This table holds effective hole mass and mean nearest-neighbour distance of 9 crystals of space group C2/m that contain oxygen. None of it is measured. I calculated everything with PBE in GPAW. The mean atomic mass is not a calculated result. It follows from the formula.

<table>
<tr><th>crystal</th><th>hole mass (mₑ)</th><th>mean atomic mass (u)</th><th>mean nearest-neighbour distance (Å)</th></tr>
<tr><td>ZrSi3O8</td><td>1.616</td><td>25.3</td><td>1.83</td></tr>
<tr><td>HfSn3O8</td><td>1.618</td><td>55.2</td><td>2.09</td></tr>
<tr><td>TiGe3O8</td><td>1.537</td><td>32.8</td><td>1.91</td></tr>
<tr><td>SiGe3O8</td><td>1.350</td><td>31.2</td><td>1.85</td></tr>
<tr><td>V2Cd2O7</td><td>2.056</td><td>39.9</td><td>1.82</td></tr>
<tr><td>SiGe2SnO8</td><td>1.442</td><td>35.0</td><td>1.87</td></tr>
<tr><td>HfTi3O8</td><td>2.847</td><td>37.5</td><td>1.98</td></tr>
<tr><td>Zr3HfO8</td><td>2.036</td><td>48.3</td><td>2.11</td></tr>
<tr><td>Zn2P2O7</td><td>1.422</td><td>27.7</td><td>1.64</td></tr>
</table>

Crystals with a larger mean nearest-neighbour distance mostly have a higher mean atomic mass too. Compare TiGe3O8 and V2Cd2O7. The mean nearest-neighbour distance of TiGe3O8 is larger (1.91 Å against 1.82 Å), but its mean atomic mass, 32.8 u, is lower than that of V2Cd2O7, 39.9 u. Of all entries, Zr3HfO8 has the largest mean nearest-neighbour distance (2.11 Å) and Zn2P2O7 the smallest (1.64 Å). ZrSi3O8 and V2Cd2O7 have nearly the same mean nearest-neighbour distance, 1.83 Å and 1.82 Å, but clearly different mean atomic masses: 25.3 u and 39.9 u.